The lattice parameter b and volume per atom of 6 crystals of space group P2_1/m that contain germanium were computed with SevenNet-0 in SevenNet. The table collects the results.

| crystal | b (Å) | volume per atom (Å³) |
|---|---|---|
| Si2GeP4 | 3.736 | 22.4 |
| Pt4Si3Ge | 3.582 | 15.8 |
| Pd4Si3Ge | 3.315 | 15.3 |
| Ni2SiGe | 3.495 | 12.9 |
| Ni4Si3Ge | 3.420 | 12.5 |
| Si2GeN4 | 2.984 | 11.3 |

- At 22.4 Å³, the volume per atom of Si2GeP4 is the largest in the set. The volume per atom of Si2GeN4 is the smallest, at 11.3 Å³.
- The volume per atom and the lattice parameter b tend to rise together.
- Compare Pd4Si3Ge and Ni2SiGe. The volume per atom is 15.3 Å³ for Pd4Si3Ge and 12.9 Å³ for Ni2SiGe. The lattice parameter b of Pd4Si3Ge, 3.315 Å, is nevertheless smaller than that of Ni2SiGe, 3.495 Å.
- In the series Ni4Si3Ge 12.5 Å³, Pd4Si3Ge 15.3 Å³, Pt4Si3Ge 15.8 Å³, the volume per atom increases at every step.